## Comparing crystals of four elements by effective electron mass and band gap

Using the unnamed code and r2SCAN+SOC, we calculated the effective electron mass and band gap for 9 crystals of four elements, and the table shows the results. The atomic positions and cell shapes come from an earlier relaxation with HSE06.

\begin{tabular}{lrrr}
\hline
crystal & structure & electron mass (mₑ) & band gap (eV) \\
\hline
Cd4HgTe4Se & Imm2 & 0.05 & 0.411 \\
ZnCd4Te4Se & I-4m2 & 0.09 & 0.844 \\
ZnInAsSe & R3m & 0.06 & 0.472 \\
Mg2Zn2HgSe5 & I-4m2 & 0.15 & 1.293 \\
Mg2Cd3Te3Se2 & Cm & 0.14 & 1.471 \\
Mg2Zn3TeSe4 & R3m & 0.15 & 0.848 \\
GaCdSbSe & R3m & 0.04 & 0.355 \\
Cd2SiSnP4 & I-4 & 0.14 & 1.584 \\
Zn4BeTe2Se3 & Imm2 & 0.14 & 1.535 \\
\hline
\end{tabular}

- No crystal in the table exceeds the band gap of Cd2SiSnP4, at 1.584 eV, and none falls below that of GaCdSbSe, at 0.355 eV.
- The effective electron mass generally follows the band gap. Crystals with a larger band gap mostly show a larger effective electron mass, even if not all of them do.
- Not every crystal fits. Cd2SiSnP4 has a band gap of 1.584 eV and Mg2Zn2HgSe5 one of 1.293 eV, so the band gap of Cd2SiSnP4 is larger. Yet the effective electron mass of Cd2SiSnP4 is smaller: 0.14 mₑ against 0.15 mₑ.
- The band gap barely differs between ZnCd4Te4Se (0.844 eV) and Mg2Zn3TeSe4 (0.848 eV), but the effective electron mass clearly does, at 0.09 mₑ and 0.15 mₑ.